Table of density, volume per atom and formation energy: crystals that contain lanthanum

Below are calculated values of the density, volume per atom and formation energy for 16 crystals that contain lanthanum. The method throughout was BLYP, run in SIESTA 5.4.2. The mean atomic mass is not a calculated result. It follows directly from the formula. Calculations of this kind do not show whether all of these crystals can be made, and some exist only on paper.

| crystal | structure | density (g/cm³) | volume per atom (Å³) | mean atomic mass (u) | formation energy (eV/atom) |
|---|---|---|---|---|---|
| La3Pt2 | R-3 | 9.061 | 29.574 | 161.4 | -1.09 |
| La3Ir2 | R-3 | 9.424 | 28.233 | 160.2 | -0.82 |
| La2ZnAu | P4/mmm | 7.996 | 28.044 | 135.0 | -0.59 |
| La2ZnPd | P4/mmm | 6.876 | 27.145 | 112.4 | -0.59 |
| La2ZnPt | P4/mmm | 8.303 | 26.913 | 134.6 | -0.78 |
| La3Ni2 | R-3 | 6.629 | 26.757 | 106.8 | -0.22 |
| La3Co2 | R-3 | 6.693 | 26.525 | 106.9 | -0.04 |
| La2ZnRh | P4/mmm | 7.050 | 26.270 | 111.5 | -0.57 |
| SrLa4PbO8 | Amm2 | 6.183 | 18.771 | 69.9 | -3.21 |
| SrLa2O4 | Cmcm | 5.529 | 18.425 | 61.3 | -3.50 |
| Ca2LaNbO6 | P4/mmm | 4.069 | 16.650 | 40.8 | -2.77 |
| LaTaO4 | P2/c | 7.286 | 14.580 | 64.0 | -3.56 |
| NaLaZr2O6 | I-42m | 5.120 | 14.282 | 44.0 | -3.39 |
| NaLaSn2O6 | I-42m | 5.817 | 14.140 | 49.5 | -2.04 |
| NaLaHf2O6 | I-42m | 7.304 | 13.978 | 61.5 | -3.46 |
| LaGa2BiO6 | R3 | 7.396 | 13.096 | 58.3 | -2.04 |

Of the crystals listed, La3Ir2 has the highest density, at 9.424 g/cm³, whilst Ca2LaNbO6 has the lowest, at 4.069 g/cm³. By and large, the density rises with the mean atomic mass. Crystals whose mean atomic mass is higher tend to have a density that is higher. Compare La3Ni2 and LaGa2BiO6. Although La3Ni2 has the higher mean atomic mass (106.8 u, with 58.3 u for LaGa2BiO6), its density is lower, at 6.629 g/cm³ against 7.396 g/cm³. Volume per atom explains it: 26.757 Å³ for La3Ni2 and 13.096 Å³ for LaGa2BiO6. That difference outweighs the heavier atoms of La3Ni2, so La3Ni2 ends up the less dense of the two. Splitting the table, the 8 crystals that contain oxygen average 6.088 g/cm³ in density, and the rest average 7.754 g/cm³.